Here you will find 10 point defects in crystals that contain hafnium, each with its distance to the site's neighbours, change in volume per atom and maximum gap near the Fermi level as calculated in VASP at the r2SCAN+rVV10 level.

| crystal | crystal structure | defect | mean distance to neighbours (Å) | change in volume (%) | max. gap near the Fermi level (eV) |
|---|---|---|---|---|---|
| HfTiS4 | P-3m1 | Bi-doped, cell of 24 atoms | 2.9662 | 3.7 | 0.322 |
| Hf2TiS6 | C2/m | Bi-doped, cell of 36 atoms | 2.7367 | 1.9 | 0.963 |
| HfPtSn2S8 | P3m1 | Se-doped, cell of 36 atoms | 2.6691 | 0.7 | 1.038 |
| HfSe2 | CdI2 type | Pb-doped, cell of 27 atoms | 2.8332 | 0.3 | 0.722 |
| ZrHfSe4 | P-3m1 | Cl-doped, cell of 36 atoms | 2.7108 | -0.6 | 0.284 |
| ZrHf2Se4S2 | P3m1 | Sc-doped, cell of 36 atoms | 2.6337 | -1.1 | 0.504 |
| HfPt2SnSe8 | P2/m | Ga-doped, cell of 24 atoms | 2.6235 | -1.5 | 0.308 |
| HfS2 | CdI2 type | Ni-doped, cell of 27 atoms | 2.3419 | -1.7 | 0.523 |
| HfSnS4 | P-3m1 | Al-doped, cell of 24 atoms | 2.4518 | -2.9 | 1.139 |
| HfSeS | Cm | 16.7% N | 2.0416 | -3.3 | 1.206 |

As a rule, the distance to the site's neighbours and the change in volume per atom go up together here, though not in every case. Pb-doped HfSe2 and Bi-doped Hf2TiS6 go against this: Pb-doped HfSe2 has a distance to the site's neighbours of 2.8332 Å and Bi-doped Hf2TiS6 one of 2.7367 Å, but the change in volume per atom is 0.3 % for Pb-doped HfSe2 and 1.9 % for Bi-doped Hf2TiS6, so that of Pb-doped HfSe2 is smaller. The distance to the site's neighbours ranges from 2.0416 Å for HfSeS with 16.7% N up to 2.9662 Å for Bi-doped HfTiS4.